**Band gap, electron affinity and ionisation energy of films that contain silver**

Listed here are 10 films that contain silver together with their band gap, electron affinity and ionisation energy, each obtained from an LDA calculation in VASP 6.6.1. The crystal structures had been relaxed with r2SCAN before these calculations.

```
crystal	crystal structure	film	band gap (eV)	electron affinity (eV)	ionisation energy (eV)
CsAgCl2(001)	Cmcm	5.5 Å	2.70	3.033	5.74
NaAgCl2(001)	–	11 Å, Na at the surface	1.57	3.436	5.01
LiAgCl2(001)	–	11 Å, Li at the surface	1.84	3.792	5.63
TlAgTe(010)	Pnma	9.7 Å	0.88	3.867	4.75
TlAgSe(010)	Pnma	11.5 Å	0.92	4.143	5.06
Ag2S3(010)	Fdd2	12.3 Å	1.26	4.272	5.53
InAgSe2(110)	I-42d	8.6 Å	1.02	4.847	5.87
AgCl(001)	–	11 Å, Ag at the surface	0.86	4.994	5.86
InAgS2(010)	Pna2_1	16.3 Å	0.82	5.152	5.97
CuAgCl2(001)	–	11 Å, Cu at the surface	0.33	5.274	5.61
```

In general, the band gap tends to be smaller where the electron affinity is larger, though not in every case. For Ag2S3(010) (electron affinity 4.272 eV, band gap 1.26 eV) and TlAgTe(010) (electron affinity 3.867 eV, band gap 0.88 eV), the tendency fails: the larger electron affinity belongs to Ag2S3(010), yet its band gap is larger. Of all entries, CuAgCl2(001) has the smallest band gap at 0.33 eV, and CsAgCl2(001) the largest at 2.70 eV. LiAgCl2(001) and TlAgTe(010) differ little in electron affinity (3.792 eV and 3.867 eV) but clearly in band gap (1.84 eV and 0.88 eV).